**Crystals of space group P-3m1: mean nearest-neighbour distance, elastic constant C13 and bulk modulus**

This update covers 8 crystals of space group P-3m1, with the mean nearest-neighbour distance, elastic constant C13 and bulk modulus of each calculated with r2SCAN+rVV10 in VASP.

```
crystal  mean nearest-neighbour distance (Å)  C13 (GPa)  bulk modulus (GPa)
NiH2O2                                1.1869         35                77.9
CdH2O2                                1.2375         31                58.2
MnH2O2                                1.2131         28                63.3
MgH2O2                                1.1877         18                64.2
CaH2O2                                1.2460         18                45.3
HfSnSe4                               2.6894         11                33.4
GeH                                   1.5354          7                25.4
SiH                                   1.4903          7                26.2
```

The 5 crystals that contain oxygen have a mean elastic constant C13 of 26 GPa, compared with 8 GPa for the rest. On the whole, the elastic constant C13 follows the bulk modulus upward, although some crystals may not fit the trend. A case that breaks the pattern is MgH2O2 next to CdH2O2. Its bulk modulus is higher, 64.2 GPa compared with 58.2 GPa, and still its elastic constant C13 is lower, 18 GPa compared with 31 GPa.